All values in the table were calculated with PBEsol in VASP and give the minimum direct gap, effective electron mass and formation energy of 8 crystals of space group P4/mmm.

```
crystal      minimum direct gap (eV)  electron mass (mₑ)  formation energy (eV/atom)
Ca3Ti2SnO9                     2.368                 0.6                      −2.863
CaZrAl2O6                      2.416                 0.6                      −3.061
K2CaZnF6                       5.670                 0.6                      −2.991
BaHfAl2O6                      2.462                 0.5                      −2.980
Cs3NaIBrCl2                    3.573                 0.4                      −1.744
CsRbMg2F6                      7.057                 0.4                      −3.261
LiAuCl2                        0.561                 0.3                      −0.612
YMgNO                          0.968                 0.2                      −2.203
```

In the table, the highest formation energy belongs to LiAuCl2 (−0.612 eV/atom) and the lowest formation energy to CsRbMg2F6 (−3.261 eV/atom). As a tendency, a lower formation energy is found together with a larger minimum direct gap. Cs3NaIBrCl2 runs against this tendency: its minimum direct gap is larger than that of Ca3Ti2SnO9 (3.573 eV vs. 2.368 eV), but its formation energy is higher (−1.744 eV/atom vs. −2.863 eV/atom). The 3 crystals that contain calcium have a mean formation energy of −2.972 eV/atom, the others one of −2.160 eV/atom.